Using VASP 6.6.1 and PBEsol, we obtained the outward shift of the neighbours and maximum shift of a host atom of 9 zinc vacancies, listed in the table that follows.

```
crystal   crystal structure                                      defect  mean outward shift of neighbours (Å)  max. shift of a host atom (Å)
ZnGa2O4              spinel                Zn vacancy, cell of 27 atoms                                  0.11                          0.109
ZnCdTe2               P-4m2                Zn vacancy, cell of 31 atoms                                 -0.19                          0.202
ZnTe               wurtzite                Zn vacancy, cell of 35 atoms                                 -0.18                          0.229
MgZn2Te3              P-4m2  Zn vacancy (site 2 of 2), cell of 23 atoms                                 -0.19                          0.213
MgZn3Te4              I-42m  Zn vacancy (site 2 of 2), cell of 31 atoms                                 -0.19                          0.199
Zn5SeS4                 R3m  Zn vacancy (site 5 of 5), cell of 29 atoms                                 -0.05                          0.118
MgZn3O4                P3m1  Zn vacancy (site 2 of 3), cell of 31 atoms                                  0.19                          0.345
TiZn3            Cu3Au type                Zn vacancy, cell of 31 atoms                                 -0.01                          0.045
V2ZnO6                   C2                Zn vacancy, cell of 35 atoms                                  0.16                          0.586
```

Knowing the maximum shift of a host atom of a crystal in this set says little about its outward shift of the neighbours. The maximum shift of a host atom ranges from 0.045 Å for the Zn vacancy in TiZn3 to 0.586 Å for the Zn vacancy in V2ZnO6.